Values of density of states near the Fermi level and mean nearest-neighbour distance calculated for films with (001) faces

Calculations with PBEsol, carried out in VASP, provided the density of states near the Fermi level and mean nearest-neighbour distance of the 10 films with (001) faces given in the table.

\begin{tabular}{lrrrr}
\hline
crystal & crystal structure & film & DOS within 0.2 eV of the Fermi level (states/eV per atom) & mean nearest-neighbour distance (Å) \\
\hline
GdB12(001) & Fm-3m & 7.5 Å & 0.36 & 1.75 \\
Pb(001) & – & 7 Å, Pb at the surface & 0.81 & 3.45 \\
IrMo(001) & Pmma & 4.8 Å & 1.10 & 2.64 \\
FeCo3(001) & – & 8 Å, Fe at the surface & 1.09 & 2.43 \\
NiB(001) & – & 9 Å, B at the surface & 0.29 & 1.93 \\
TiNbN2(001) & I4\_1/amd & 10.7 Å & 0.49 & 2.09 \\
TiNiSi2(001) & – & 10 Å, Ti at the surface & 0.67 & 2.35 \\
Ni2PdSi3(001) & – & 8 Å, Pd at the surface & 0.41 & 2.28 \\
TiC(001) & rock salt & 4.3 Å & 0.22 & 2.09 \\
ScN(001) & rock salt & 11.2 Å & 0.02 & 2.19 \\
\hline
\end{tabular}

In general, a larger mean nearest-neighbour distance is accompanied by a higher density of states near the Fermi level. This trend is not followed by ScN(001) and GdB12(001). For ScN(001), the mean nearest-neighbour distance is 2.19 Å and the density of states near the Fermi level is 0.02 states/eV per atom, while for GdB12(001) they are 1.75 Å and 0.36 states/eV per atom. Thus the mean nearest-neighbour distance of ScN(001) is larger, but its density of states near the Fermi level is lower. The highest density of states near the Fermi level in the table is found for IrMo(001), at 1.10 states/eV per atom, and the lowest for ScN(001), at 0.02 states/eV per atom.